Calculated minimum optical phonon frequency and mean nearest-neighbour distance of crystals of space group P4/mmm

The table lists the minimum optical phonon frequency and mean nearest-neighbour distance of 13 crystals of space group P4/mmm, calculated with SevenNet-l3i5 in SevenNet. The mean atomic mass is not a result of the calculations. It follows directly from the chemical formula.

| crystal | min. optical phonon at Γ (cm⁻¹) | mean nearest-neighbour distance (Å) | mean atomic mass (u) |
|---|---|---|---|
| LiInO2 | -348.5 | 2.0274 | 38.44 |
| RbScRu2O6 | -255.4 | 2.0973 | 42.86 |
| Cr6RhRuN2 | -214.6 | 2.0579 | 54.40 |
| HfMoCN | -166.5 | 2.2024 | 75.11 |
| HfW2GeO8 | -158.9 | 2.1660 | 62.23 |
| La6ZnPbC2 | -112.2 | 2.8312 | 113.01 |
| KLaTa2O6 | 24.4 | 2.1880 | 63.59 |
| Sr2Fe2O5 | 86.0 | 2.0883 | 40.77 |
| Ba2TaRuO6 | 87.0 | 2.1741 | 65.27 |
| NaSb | 88.3 | 3.3039 | 72.38 |
| CuRu3 | 105.5 | 2.6614 | 91.69 |
| FePt | 127.8 | 2.6995 | 125.46 |
| TiAl | 260.5 | 2.8241 | 37.42 |

No crystal in the table has a mean nearest-neighbour distance above that of NaSb, which is 3.3039 Å, and none has one below that of LiInO2, which is 2.0274 Å. As a tendency, a larger mean nearest-neighbour distance goes with a higher minimum optical phonon frequency. A few crystals may depart from it.

Compare HfMoCN with Sr2Fe2O5: the mean nearest-neighbour distance is larger for HfMoCN (2.2024 Å) than for Sr2Fe2O5 (2.0883 Å), while the minimum optical phonon frequency of HfMoCN (-166.5 cm⁻¹) is lower than that of Sr2Fe2O5 (86.0 cm⁻¹). This is an exception to the tendency. The mean nearest-neighbour distance of HfMoCN (2.2024 Å) is close to that of Ba2TaRuO6 (2.1741 Å). Their minimum optical phonon frequency, however, differs clearly, at -166.5 cm⁻¹ against 87.0 cm⁻¹.

Any negative frequency in this table is an imaginary frequency. It indicates that this form of the structure is not stable.